# Table of density, longitudinal speed of sound and elastic constant C12 for crystals with the cubic perovskite structure

Below are density, longitudinal speed of sound and elastic constant C12 of 8 crystals with the cubic perovskite structure. We calculated them with UPET at the PET-MAD-S 1.6+D3(BJ) level.

| crystal | density (g/cm³) | longitudinal speed of sound (km/s) | C12 (GPa) |
|---|---|---|---|
| SrHfO3 | 7.5 | 6.5 | 69 |
| SrZrO3 | 5.3 | 7.4 | 72 |
| SrTiO3 | 5.2 | 8.1 | 98 |
| CsSnI3 | 4.5 | 2.5 | 5 |
| CsSnBr3 | 4.2 | 2.9 | 9 |
| NaCdF3 | 3.9 | 5.0 | 31 |
| CsSnCl3 | 3.5 | 3.4 | 11 |
| RbCaF3 | 3.5 | 5.1 | 22 |

The highest elastic constant C12 in the table belongs to SrTiO3, at 98 GPa. The lowest belongs to CsSnI3, at 5 GPa. In this table, longitudinal speed of sound and elastic constant C12 tend to rise together. The tendency does not hold for RbCaF3 compared with NaCdF3. RbCaF3 has the higher longitudinal speed of sound, 5.1 km/s against 5.0 km/s. Its elastic constant C12 of 22 GPa is still lower than the 31 GPa of NaCdF3. One element moves down its group in CsSnCl3 11 GPa, CsSnBr3 9 GPa, CsSnI3 5 GPa. Each step lowers the elastic constant C12.